For 18 crystals that contain tin, the formation energy, minimum direct gap and mean nearest-neighbour distance were calculated with LDA in GPAW 26.7.0. The results follow. Mean atomic masses are taken from the formulas, not from the calculations. These calculations leave open whether every crystal listed can be made. Some are known only on paper.

| crystal | formation energy (eV/atom) | minimum direct gap (eV) | mean atomic mass (u) | mean nearest-neighbour distance (Å) |
|---|---|---|---|---|
| Si7SnC8 (F-43m) | -0.068 | 1.4 | 25.7 | 1.892 |
| Sn2Se3S (P3m1) | -0.376 | 0.9 | 84.4 | 2.657 |
| K2Sn2Se5 (C2/c) | -0.722 | 1.0 | 78.9 | 2.691 |
| Mg2SnS3 (P-3m1) | -1.188 | 1.3 | 43.9 | 2.631 |
| Cs2SnPbI6 (Pmc2_1) | -1.319 | 2.1 | 135.3 | 3.224 |
| K2SnCl6 (Fm-3m) | -1.673 | 2.1 | 45.5 | 2.634 |
| SnPbO3 (cubic perovskite) | -1.677 | 2.9 | 74.8 | 2.178 |
| SiSnPbO6 (P2) | -1.694 | 1.7 | 50.0 | 1.760 |
| Cs2SnCl6 (Fm-3m) | -1.762 | 2.3 | 66.4 | 2.675 |
| TiSnPb2O6 (Fm-3m) | -2.148 | 2.6 | 67.7 | 2.116 |
| SnSiO4 (F-43m) | -2.209 | 3.2 | 35.1 | 1.658 |
| SiGe2SnO8 (Imm2) | -2.229 | 2.0 | 35.0 | 1.838 |
| SiGeSn2O8 (Cmm2) | -2.229 | 1.8 | 38.8 | 1.861 |
| SiGe2SnO8 (Cmm2) | -2.236 | 2.0 | 35.0 | 1.840 |
| ScTaSn2O6 (Fm-3m) | -2.563 | 1.8 | 55.9 | 2.139 |
| SrTiSnPbO6 (I-4) | -2.616 | 3.0 | 55.7 | 2.078 |
| BaSrTiSnO6 (Pmmm) | -3.038 | 3.0 | 48.8 | 2.126 |
| Ba4HfSnO8 (C2/m) | -3.092 | 3.6 | 69.6 | 2.212 |

Where the formation energy is higher, the minimum direct gap is mostly smaller. The trend does not hold for SnPbO3 against ScTaSn2O6. Although SnPbO3 has a higher formation energy, -1.677 eV/atom compared with -2.563 eV/atom, its minimum direct gap of 2.9 eV is larger than the 1.8 eV of ScTaSn2O6. SnPbO3 and SiSnPbO6 are close in formation energy, at -1.677 eV/atom and -1.694 eV/atom, yet well apart in minimum direct gap, at 2.9 eV and 1.7 eV.